In the table below, 6 crystals that contain molybdenum are listed together with their volume per atom and density, which were calculated with vdW-DF-cx using Quantum ESPRESSO 7.5. The mean atomic mass is determined by the formula alone and does not come from the calculations.

<table>
<tr><th>crystal</th><th>structure</th><th>mean atomic mass (u)</th><th>volume per atom (Å³)</th><th>density (g/cm³)</th></tr>
<tr><td>MoB2</td><td>P6/mmm</td><td>39</td><td>8.665</td><td>7.5</td></tr>
<tr><td>TiMo3N4</td><td>Pm-3m</td><td>49</td><td>9.808</td><td>8.3</td></tr>
<tr><td>WMoN2</td><td>P3m1</td><td>77</td><td>11.590</td><td>11.0</td></tr>
<tr><td>MoP</td><td>WC type</td><td>63</td><td>14.250</td><td>7.4</td></tr>
<tr><td>MoS2</td><td>P6_3/mmc</td><td>53</td><td>17.557</td><td>5.0</td></tr>
<tr><td>TiMo3S8</td><td>P-6m2</td><td>49</td><td>17.775</td><td>4.6</td></tr>
</table>

As a rule, the crystals with the larger volume per atom are those with the lower density. This does not hold for WMoN2 and MoB2. The volume per atom of WMoN2 is larger (11.590 Å³ against 8.665 Å³), but its density is higher (11.0 g/cm³ against 7.5 g/cm³). Of the two crystals, WMoN2 has the larger volume per atom and is nevertheless the denser. The cause is the mean atomic mass, 77 u for WMoN2 and 39 u for MoB2, which enters the density directly as the numerator of mass over volume per atom.